Maximum gap near the Fermi level and substitution energy of point defects in crystals that contain selenium

The table below gives the maximum gap near the Fermi level and substitution energy for 14 point defects in crystals that contain selenium. All numbers come from r2SCAN calculations run in VASP.

```json
[
  {"crystal": "Mg4ZnHgSe2S4", "crystal structure": "Cm", "defect": "Bi-doped, cell of 24 atoms", "max. gap near the Fermi level (eV)": 0.5, "substitution energy (eV)": 3.688},
  {"crystal": "AlCuSe2", "crystal structure": "I-42d", "defect": "Br-doped, cell of 32 atoms", "max. gap near the Fermi level (eV)": 0.9, "substitution energy (eV)": 2.053},
  {"crystal": "Cd3Te2Se", "crystal structure": "P3m1", "defect": "As-doped, cell of 36 atoms", "max. gap near the Fermi level (eV)": 0.8, "substitution energy (eV)": 2.030},
  {"crystal": "Mg2Pb4Se3S3", "crystal structure": "Cm", "defect": "As-doped, cell of 24 atoms", "max. gap near the Fermi level (eV)": 0.6, "substitution energy (eV)": 1.810},
  {"crystal": "Ga3InSe4", "crystal structure": "–", "defect": "Hg-doped, sheet, cell of 32 atoms", "max. gap near the Fermi level (eV)": 1.5, "substitution energy (eV)": 1.712},
  {"crystal": "GaCuHg2Se4", "crystal structure": "I-42m", "defect": "Sb-doped, cell of 32 atoms", "max. gap near the Fermi level (eV)": 0.3, "substitution energy (eV)": 1.697},
  {"crystal": "Ga2TeSe2", "crystal structure": "I4_1md", "defect": "As-doped, cell of 30 atoms", "max. gap near the Fermi level (eV)": 1.7, "substitution energy (eV)": 1.688},
  {"crystal": "Cd4Te3Se", "crystal structure": "Pm", "defect": "Ga-doped, cell of 32 atoms", "max. gap near the Fermi level (eV)": 0.5, "substitution energy (eV)": 1.208},
  {"crystal": "ScZrAgSe4", "crystal structure": "Imma", "defect": "Te-doped, cell of 56 atoms", "max. gap near the Fermi level (eV)": 0.5, "substitution energy (eV)": 0.887},
  {"crystal": "Cu3PSe4", "crystal structure": "Pmn2_1", "defect": "I-doped, cell of 32 atoms", "max. gap near the Fermi level (eV)": 0.3, "substitution energy (eV)": 0.845},
  {"crystal": "Ga2AgAsSe2", "crystal structure": "I-4m2", "defect": "Zn-doped, cell of 30 atoms", "max. gap near the Fermi level (eV)": 0.4, "substitution energy (eV)": 0.444},
  {"crystal": "HfTiSe2S2", "crystal structure": "–", "defect": "Cl-doped, sheet, cell of 36 atoms", "max. gap near the Fermi level (eV)": 0.5, "substitution energy (eV)": -0.529},
  {"crystal": "GeSe2", "crystal structure": "I-42d", "defect": "Si-doped, cell of 48 atoms", "max. gap near the Fermi level (eV)": 2.0, "substitution energy (eV)": -0.600},
  {"crystal": "BiSb3Se6", "crystal structure": "–", "defect": "Ti-doped, sheet, cell of 20 atoms", "max. gap near the Fermi level (eV)": 0.5, "substitution energy (eV)": -2.390}
]
```

Knowing the maximum gap near the Fermi level of a crystal in this table does not help much to guess its substitution energy. The defect energies assume exchange of atoms with the pure elements. The defects themselves are neutral.